For 12 crystals that contain zinc, we calculated the maximum zone-centre phonon frequency without LO shift, volume per atom and band gap with PBE in VASP 6.6.1, and the results are listed in the table. Unlike the other columns, the mean atomic mass needs no calculation, since the formula alone fixes it.

```
crystal     structure  mean atomic mass (u)  max. phonon at Γ, no LO shift (cm⁻¹)  volume per atom (Å³)  band gap (eV)
TiZnIr2       Heusler                   124                                237.68                  14.4            0.0
TiZn3      Cu3Au type                    61                                248.62                  15.1            0.0
Na2Zn          I4/mcm                    37                                148.88                  27.2            0.0
Zn2TeSe          Amm2                    84                                185.71                  23.6            0.0
Zn2NiHg        P4/mmm                    98                                197.53                  15.9            0.0
TiZn2Co       Heusler                    59                                282.64                  13.4            0.0
ZnSb2            Pa-3                   103                                161.80                  25.5            0.0
Mg2ZnCdO4         R3m                    36                                571.93                  10.7            1.4
CaZnF4         P4/mmm                    30                                415.15                  12.4            4.1
ZnSe           P6_422                    72                                217.85                  21.3            0.5
Na3YZnSe4       P-43m                    60                                252.81                  28.5            1.4
Zn3CdO4          P3m1                    47                                543.66                  13.5            0.2
```

The highest maximum zone-centre phonon frequency without LO shift in the table belongs to Mg2ZnCdO4, at 571.93 cm⁻¹, and the lowest to Na2Zn, at 148.88 cm⁻¹. A higher maximum zone-centre phonon frequency without LO shift usually goes with a smaller volume per atom in this table. This is a tendency, and it has exceptions. Na3YZnSe4 and Zn2NiHg run against this: Na3YZnSe4 has the higher maximum zone-centre phonon frequency without LO shift (252.81 cm⁻¹ against 197.53 cm⁻¹), yet its volume per atom is larger (28.5 Å³ against 15.9 Å³). With 248.62 cm⁻¹ and 252.81 cm⁻¹, TiZn3 and Na3YZnSe4 are almost equal in maximum zone-centre phonon frequency without LO shift, yet the volume per atom is 15.1 Å³ for TiZn3 and 28.5 Å³ for Na3YZnSe4.